Table of minimum optical phonon frequency, mean nearest-neighbour distance and maximum zone-centre phonon frequency without LO shift for crystals of four elements

Listed below are 11 crystals of four elements. Their minimum optical phonon frequency, mean nearest-neighbour distance and maximum zone-centre phonon frequency without LO shift were calculated in the unnamed code with r2SCAN. Unlike the other columns, mean atomic mass follows directly from the formula.

| crystal | structure | min. optical phonon at Γ (cm⁻¹) | mean atomic mass (u) | mean nearest-neighbour distance (Å) | max. phonon at Γ, no LO shift (cm⁻¹) |
|---|---|---|---|---|---|
| CdHg2Te2Se | P3m1 | 18.78 | 141.29 | 2.7602 | 157.2 |
| Zn3Cd2SeS4 | I-4m2 | 34.53 | 62.82 | 2.4171 | 316.4 |
| MgCu2SnS4 | I-42m | 75.88 | 49.79 | 2.3431 | 367.3 |
| ZrHfAsC | P3m1 | 143.40 | 89.16 | 2.4446 | 497.8 |
| Sr2Sb2S3O2 | C2/m | −71.72 | 60.77 | 2.3260 | 647.2 |
| La2InFeO6 | R-3 | 19.81 | 54.45 | 2.1003 | 661.6 |
| Ba2SrTi3O9 | Pmm2 | −106.88 | 43.32 | 2.0760 | 750.5 |
| LaYAl2O6 | Imm2 | 28.89 | 37.78 | 1.9840 | 762.7 |
| Li2NbBiO6 | R-3 | 120.48 | 41.18 | 1.9670 | 772.7 |
| Sr2ScNbO6 | P4/mmm | −161.92 | 40.91 | 2.1328 | 794.3 |
| RbKNb2O6 | R3m | 154.42 | 40.64 | 2.0658 | 883.3 |

RbKNb2O6 has the highest minimum optical phonon frequency (154.42 cm⁻¹), and Sr2ScNbO6 has the lowest minimum optical phonon frequency (−161.92 cm⁻¹). Mean nearest-neighbour distance shows no clear dependence on minimum optical phonon frequency among these crystals. Crystals that contain strontium (3 of them) average −113.51 cm⁻¹ in minimum optical phonon frequency, against 74.52 cm⁻¹ for the others. The phonon frequencies include negative values. These mark imaginary modes, so the structure is not stable in this form. Some of these crystals exist only on paper, and calculations of this kind cannot tell whether they can be made.